## Films with (11-20) faces compared by mean nearest-neighbour distance, work function and surface energy

The table lists the mean nearest-neighbour distance, work function and surface energy of 13 films with (11-20) faces, calculated with WC in SIESTA.

```
crystal,crystal structure,film,mean nearest-neighbour distance (Å),work function (eV),surface energy (J/m²)
ZnSnTeC(11-20),R3m,5.7 Å,2.112,4.47,0.5
Al2NiAg(11-20),R-3m,8.4 Å,2.504,4.12,1.5
Bi(11-20),R-3m,13.7 Å,3.052,3.95,0.5
Si2GeC(11-20),P3m1,3.4 Å,1.940,4.46,0.6
Si3C(11-20),R3m,9.9 Å,2.016,4.64,1.0
CuBi(11-20),NiAs type,6.6 Å,2.675,4.31,0.9
NiAuPdSn(11-20),P3m1,4.0 Å,2.512,4.56,1.2
MnBi(11-20),NiAs type,6.3 Å,2.813,4.06,1.0
NiRu(11-20),R-3m,7.9 Å,2.466,4.27,3.1
MgZn2N2(11-20),P-3m1,5.0 Å,2.055,4.51,2.2
LuScBiSb(11-20),R3m,6.4 Å,2.912,3.88,1.2
GaInBi2(11-20),R-3m,8.5 Å,2.988,4.16,0.5
Sn2SbCl(11-20),R-3m,6.7 Å,2.948,4.15,0.5
```

In this set, the work function is largest for Si3C(11-20) (4.64 eV) and smallest for LuScBiSb(11-20) (3.88 eV). Crystals with a larger work function tend to have a smaller mean nearest-neighbour distance. NiAuPdSn(11-20) runs against this trend: its work function is larger than that of Si2GeC(11-20) (4.56 eV against 4.46 eV), yet its mean nearest-neighbour distance, at 2.512 Å, is larger than the 1.940 Å of Si2GeC(11-20). The 3 crystals that contain carbon have a mean work function of 4.52 eV, the others 4.20 eV.